## Computed density and band gap in crystals that contain potassium

Calculations with PBE, performed in SIESTA 5.4.2, provide the density and band gap of the 9 crystals that contain potassium gathered in the following table. The column for mean atomic mass is derived from the chemical formula rather than from the calculations.

```
crystal,structure,density (g/cm³),band gap (eV),mean atomic mass (u)
KLaBi,I4/mmm,5.10,0.000,129
K2AuAs,Cmcm,4.77,1.064,88
K2AgSb,Cmcm,3.66,1.211,77
K2Te,antifluorite,2.45,2.192,69
CsKCl2,Cmcm,2.82,4.566,61
K2TaNbO6,Imm2,5.65,1.980,45
KScNb2O6,P4/mmm,4.73,0.000,37
K2AlF5,P4/mmm,2.49,6.408,25
KH,rock salt,1.43,3.392,20
```

On the whole, the density is lower where the band gap is larger, although the trend is not strict. Not every pair follows this pattern. Although K2TaNbO6 has a larger band gap than KScNb2O6, 1.980 eV versus 0.000 eV, its density of 5.65 g/cm³ is higher than that of KScNb2O6, which is 4.73 g/cm³.

The band gaps given by PBE are usually somewhat smaller than the measured ones.